# Data set: minimum optical phonon frequency and transverse speed of sound of crystals of three elements

Here we report the minimum optical phonon frequency and transverse speed of sound for 8 crystals of three elements, all calculated with PET-OMAD-S using UPET 0.3.1.

```
crystal     structure  min. optical phonon at Γ (cm⁻¹)  transverse speed of sound (km/s)
TaNbAs2          R-3m                          -156.41                               1.9
Pb2TeSe        P4/mmm                           -34.92                               1.6
AlCuAg           Imma                            40.68                               2.7
TaNbBi2            Pc                            42.49                               1.8
Sr3Hf3Al16       C2/m                            47.50                               2.9
HfSnS4           P2_1                            69.86                               2.4
MgCdO2           Pmmn                            86.24                               3.3
Zr2TiC3        I4/mmm                           167.10                               5.0
```

In most cases, a crystal whose minimum optical phonon frequency is higher also has a higher transverse speed of sound. The tendency does not hold for Pb2TeSe and TaNbAs2. Although Pb2TeSe has a higher minimum optical phonon frequency (-34.92 cm⁻¹, against -156.41 cm⁻¹ for TaNbAs2), its transverse speed of sound of 1.6 km/s is lower than the 1.9 km/s of TaNbAs2. The minimum optical phonon frequency ranges from -156.41 cm⁻¹ for TaNbAs2 to 167.10 cm⁻¹ for Zr2TiC3.

The phonon table lists imaginary frequencies as negative numbers. Any such entry means the structure is unstable in the form given.